Calculated band gaps for crystals of space group P-4m2

For 13 crystals of space group P-4m2, the table reports the band gaps, computed at the RPBE level in VASP 6.6.1. All calculations start from structures previously relaxed with PBEsol. The mean atomic mass is not a calculated result. It follows directly from the chemical formula.

```
crystal,mean atomic mass (u),band gap (eV)
NaTiCuN2,32.48,1.172
KTiCuN2,35.70,1.156
HfPtS4,83.64,0.000
Fe3Co2Cu7,60.85,0.000
Cd2TeSe,107.85,0.698
HfVS4,59.61,0.000
ZrTiO4,33.85,2.415
CsTiCuN2,54.47,0.635
ZrHfS4,66.33,0.886
MnCo4Ni3,58.34,0.000
Ni2TeSe,80.99,0.000
HfSnS4,70.91,0.000
RbTiCuN2,44.98,1.030
```

Crystals with a larger band gap tend to have a lower mean atomic mass, although the relation is not strict. One case that departs from this is Cd2TeSe, whose band gap of 0.698 eV exceeds the 0.000 eV of Fe3Co2Cu7, while its mean atomic mass of 107.85 u is higher than the 60.85 u of Fe3Co2Cu7. Separating the 5 crystals that contain titanium from the others gives mean values of the band gap of 1.282 eV and 0.198 eV, respectively.

Whether all of these crystals can be made is beyond what such calculations show, and some of them exist only on paper.